### Table of maximum zone-centre phonon frequency without LO shift, mean nearest-neighbour distance and minimum optical phonon frequency for crystals that contain nitrogen

Calculated here with PET-OMat-S in UPET 0.3.1: maximum zone-centre phonon frequency without LO shift, mean nearest-neighbour distance and minimum optical phonon frequency of 13 crystals that contain nitrogen, one row per crystal. The column for mean atomic mass is fixed by each formula and was not calculated.

| crystal | structure | max. phonon at Γ, no LO shift (cm⁻¹) | mean nearest-neighbour distance (Å) | mean atomic mass (u) | min. optical phonon at Γ (cm⁻¹) |
|---|---|---|---|---|---|
| HfNb2N3 | P2/m | 533.00 | 2.212 | 67.7 | -152 |
| Sc2Ni2I3N3 | P-6m2 | 423.32 | 2.304 | 63.0 | -251 |
| Nb6MoN7 | R-3m | 524.12 | 2.201 | 53.7 | -124 |
| Nb6CN5 | P2/m | 695.98 | 2.195 | 53.3 | -209 |
| HfTi2C2N | I4mm | 673.91 | 2.131 | 52.0 | 177 |
| ZrCrMoN3 | Imm2 | 834.53 | 1.963 | 46.9 | -265 |
| CaMgAgN | F-43m | 224.87 | 2.846 | 46.6 | -191 |
| Ga3AsN4 | P3m1 | 602.07 | 1.971 | 42.5 | 49 |
| Ca6SbPN2 | P4/mmm | 471.62 | 2.587 | 42.1 | 87 |
| Ni2NCl | P3m1 | 695.10 | 1.923 | 41.7 | -60 |
| ZrV3N4 | Cmmm | 631.85 | 2.097 | 37.5 | -172 |
| Mg2NCl | R-3m | 460.43 | 2.316 | 24.5 | 80 |
| B2PN | P-3m1 | 753.31 | 1.926 | 16.7 | -610 |

There is a general tendency for a higher maximum zone-centre phonon frequency without LO shift to come with a smaller mean nearest-neighbour distance. An exception is Nb6CN5 against Ga3AsN4. Its maximum zone-centre phonon frequency without LO shift is higher (695.98 cm⁻¹ against 602.07 cm⁻¹), yet its mean nearest-neighbour distance is larger (2.195 Å against 1.971 Å). One more exception: ZrCrMoN3 has a higher maximum zone-centre phonon frequency without LO shift than Ni2NCl (834.53 cm⁻¹ against 695.10 cm⁻¹), and yet its mean nearest-neighbour distance of 1.963 Å is larger than Ni2NCl's 1.923 Å. Range of maximum zone-centre phonon frequency without LO shift: from 224.87 cm⁻¹ for CaMgAgN up to 834.53 cm⁻¹ for ZrCrMoN3.

In this table, a minus sign on a phonon frequency means that the frequency is imaginary, and with such a mode the structure cannot be stable in its present form. Not all of these crystals are known to be makeable, and calculations like these cannot tell. Some are paper crystals only.